Crystals that contain aluminium: shear modulus, bulk modulus and mean nearest-neighbour distance

The following table gives calculated values of shear modulus, bulk modulus and mean nearest-neighbour distance for 12 crystals that contain aluminium. All calculations used SevenNet-0 and were run in SevenNet.

```
crystal	structure	shear modulus (GPa)	bulk modulus (GPa)	mean nearest-neighbour distance (Å)
KAlTe2	P3m1	4.10	18.27	2.775
Al3NiCu	P3m1	34.41	126.73	2.442
Al3AsP2	P3m1	35.03	83.35	2.390
Al6AsP5	R3	33.46	85.71	2.389
Rb2Al2SO3	R-3m	28.16	63.10	2.232
ScAlInN3	P3m1	69.81	176.80	2.192
ScAlN2	P4/mmm	141.89	243.20	2.157
ScAl2InN4	P2/m	107.26	206.67	2.129
La2AlInO6	R-3	50.03	148.24	2.052
Al3In5O12	P1	67.42	157.71	1.979
ZnAl2O4	spinel	89.61	186.17	1.939
AlC2N	P222_1	96.28	277.29	1.683
```

Of all entries, KAlTe2 has the largest mean nearest-neighbour distance (2.775 Å) and AlC2N the smallest (1.683 Å). As a rule, though not without exception, a crystal with a larger mean nearest-neighbour distance has a lower bulk modulus. Compare Al3NiCu and Rb2Al2SO3: the mean nearest-neighbour distance is 2.442 Å for Al3NiCu and 2.232 Å for Rb2Al2SO3, so Al3NiCu has the larger mean nearest-neighbour distance. Its bulk modulus, however, is higher: 126.73 GPa against 63.10 GPa.